This table records the ionisation energy, minimum direct gap and electron affinity calculated for 9 films with (11-20) faces. The unnamed code was used with r2SCAN+SOC throughout. The calculations used structures previously relaxed with PBEsol.

| crystal | crystal structure | film | ionisation energy (eV) | minimum direct gap (eV) | electron affinity (eV) |
|---|---|---|---|---|---|
| GaInTe2(11-20) | R-3m | 4.2 Å | 5.3 | 0.628 | 4.702 |
| ZnSiSb2(11-20) | R3m | 4.3 Å | 5.2 | 0.846 | 4.415 |
| ZnSnSbAs(11-20) | R3m | 4.3 Å | 5.1 | 1.088 | 4.265 |
| Ga2SbAs(11-20) | R3m | 10.4 Å | 4.8 | 0.757 | 4.158 |
| InBP2(11-20) | R3m | 5.4 Å | 4.3 | 0.504 | 4.042 |
| InCuO2(11-20) | P3m1 | 3.4 Å | 5.1 | 1.144 | 4.036 |
| GePb2C(11-20) | R3m | 4.0 Å | 4.5 | 0.535 | 4.029 |
| TaPC2(11-20) | R3m | 6.1 Å | 4.1 | 0.485 | 3.827 |
| ZrSiC2(11-20) | P3m1 | 6.6 Å | 3.9 | 0.339 | 3.594 |

The minimum direct gap ranged from 0.339 eV for ZrSiC2(11-20) to 1.144 eV for InCuO2(11-20). The ionisation energy tended to follow the minimum direct gap. Crystals whose minimum direct gap was larger generally showed a higher ionisation energy. ZnSnSbAs(11-20) and GaInTe2(11-20) went against this. With a minimum direct gap of 1.088 eV, ZnSnSbAs(11-20) exceeded GaInTe2(11-20), at 0.628 eV, yet the ionisation energy of ZnSnSbAs(11-20) was 5.1 eV and thus lower than the 5.3 eV of GaInTe2(11-20). Of the crystals in the table, 3 contain carbon. Their minimum direct gap averaged 0.453 eV, whereas the others averaged 0.828 eV.